### Band gaps of crystals of space group Amm2 that contain oxygen

Calculated band gaps for 16 crystals of space group Amm2 that contain oxygen (PBEsol, GPAW). These calculations use geometries relaxed earlier with PBE. The mean atomic mass is not a calculated result but follows from the formula.

| crystal | band gap (eV) | mean atomic mass (u) |
|---|---|---|
| Ba2NbFeO6 | 0.00 | 51.94 |
| HfWO5 | 0.00 | 63.19 |
| SrCaTi2O6 | 1.97 | 31.94 |
| KYTi2O6 | 2.28 | 31.97 |
| Sr2ZrSnO6 | 2.30 | 48.12 |
| Zr3GeO8 | 2.47 | 39.52 |
| Ca2TiSnO6 | 2.50 | 34.27 |
| KTi2BiO6 | 2.53 | 43.98 |
| Zr3TiO8 | 2.74 | 37.46 |
| ScTaPb2O6 | 2.74 | 73.63 |
| ScNbGe2O6 | 2.86 | 37.91 |
| Mg2ZrTiO6 | 3.00 | 28.37 |
| KZr2BiO6 | 3.30 | 52.65 |
| Li2TaNbO6 | 3.33 | 38.37 |
| KHf2BiO6 | 3.39 | 70.11 |
| Zr3HfO8 | 4.05 | 48.35 |

The band gap goes up steadily as one element is swapped for the next down its group (KTi2BiO6 2.53 eV, KZr2BiO6 3.30 eV, KHf2BiO6 3.39 eV). Plotted against the mean atomic mass, the band gap would show no clear pattern for these entries. Although Ba2NbFeO6 and KZr2BiO6 are close in mean atomic mass, at 51.94 u and 52.65 u, their band gaps of 0.00 eV and 3.30 eV are well apart. Calculated with PBEsol, band gaps usually come out smaller than in measurement.